# Volume per atom and density for a set of crystals of three elements

The following values of the volume per atom and density refer to 14 crystals of three elements and were obtained from PBE calculations performed with the unnamed plane-wave code. The column giving the mean atomic mass follows from the formula and therefore carries no computational uncertainty.

| crystal | volume per atom (Å³) | mean atomic mass (u) | density (g/cm³) |
|---|---|---|---|
| Al2B2As (P6/mmm) | 15.10 | 30 | 3.31 |
| Ga2GeSe2 (P6/mmm) | 31.46 | 74 | 3.91 |
| Al2BAs2 (P4mm) | 17.51 | 43 | 4.07 |
| Zn2CdSe3 (P6/mmm) | 32.55 | 80 | 4.08 |
| KAgF2 (R-3m) | 17.66 | 46 | 4.35 |
| Ga5As3P2 (I-4m2) | 22.51 | 64 | 4.69 |
| Cu4WS4 (P6/mmm) | 20.78 | 63 | 5.03 |
| Zr3AlN4 (P-43m) | 14.21 | 45 | 5.21 |
| ScNb2O3 (Cmmm) | 14.27 | 46 | 5.41 |
| Ge2SbO (P6/mmm) | 20.60 | 71 | 5.70 |
| K2In2Ag3 (P6/mmm) | 26.05 | 90 | 5.75 |
| Ge2Sb2Te5 (P-3m1) | 31.28 | 114 | 6.06 |
| GaTlSe3 (cubic perovskite) | 26.58 | 102 | 6.39 |
| HfBiH2 (P6/mmm) | 19.10 | 97 | 8.47 |

For most pairs of crystals in the table, the one with the higher mean atomic mass also has the larger volume per atom. One departure from this pattern concerns GaTlSe3 and Zn2CdSe3. The mean atomic mass of GaTlSe3 is higher (102 u against 80 u), while its volume per atom is smaller (26.58 Å³ against 32.55 Å³). A mean volume per atom of 30.20 Å³ is found for the 3 entries that contain selenium, compared with 19.92 Å³ for the rest of the table. With 32.55 Å³, Zn2CdSe3 shows the largest volume per atom of the set, while Zr3AlN4, with 14.21 Å³, shows the smallest.